The table lists the density and minimum optical phonon frequency of 9 crystals of space group P-4m2. All values were calculated with MACE-MPA-0+D3(BJ) in MACE.

| crystal | density (g/cm³) | min. optical phonon at Γ (cm⁻¹) |
|---|---|---|
| AlInP2 | 3.70 | 104.6 |
| KTiCuN2 | 3.79 | 91.4 |
| GaIn3P4 | 4.56 | 61.9 |
| MgZnTe2 | 4.63 | 45.6 |
| AlBiSb2 | 5.75 | 22.8 |
| NbBiO4 | 8.27 | -125.8 |
| LaTaO4 | 8.60 | -143.4 |
| Zr3GeO8 | 5.84 | -151.6 |
| Zr2HfSiO8 | 6.57 | -248.1 |

Crystals with a higher minimum optical phonon frequency mostly have a lower density. The tendency has exceptions. NbBiO4 has a higher minimum optical phonon frequency than Zr3GeO8, at -125.8 cm⁻¹ against -151.6 cm⁻¹. Yet its density is higher, at 8.27 g/cm³ against 5.84 g/cm³. The minimum optical phonon frequency ranges from -248.1 cm⁻¹ for Zr2HfSiO8 to 104.6 cm⁻¹ for AlInP2. The mean minimum optical phonon frequency is -167.2 cm⁻¹ for the 4 crystals that contain oxygen. It is 65.3 cm⁻¹ for the remaining ones.

A negative phonon frequency in this table is to be read as an imaginary one. Where it occurs, this form of the structure is not stable.